This report covers 10 crystals that contain oxygen. Their longitudinal speed of sound and bulk modulus were obtained from PBEsol calculations carried out with Quantum ESPRESSO. The mean atomic mass in the table is not a result of the calculations but follows directly from the formula.

| crystal | structure | longitudinal speed of sound (km/s) | mean atomic mass (u) | bulk modulus (GPa) |
|---|---|---|---|---|
| LaYV2O8 | I-4m2 | 6.325 | 38.1 | 124.8 |
| Sr4SeO3 | Pm-3m | 5.212 | 59.7 | 68.5 |
| LiNbO3 | P6_3 | 7.263 | 29.6 | 141.7 |
| LaGaO3 | cubic perovskite | 6.805 | 51.3 | 195.1 |
| PbO | P4_2/mmc | 2.911 | 111.6 | 63.1 |
| GePbO4 | Cmmm | 5.541 | 57.3 | 176.7 |
| ZrCdO3 | cubic perovskite | 6.425 | 50.3 | 169.3 |
| CsRbCu2O4 | Amm2 | 3.544 | 51.2 | 34.1 |
| SiGeO4 | Cmmm | 9.562 | 27.5 | 261.7 |
| Ba4S3O | Pm-3m | 4.343 | 82.7 | 49.9 |

Most crystals with a higher bulk modulus also show a higher longitudinal speed of sound, but this holds as a tendency rather than a rule. Compare GePbO4 with LiNbO3. Although GePbO4 has a higher bulk modulus (176.7 GPa versus 141.7 GPa), its longitudinal speed of sound is lower (5.541 km/s versus 7.263 km/s).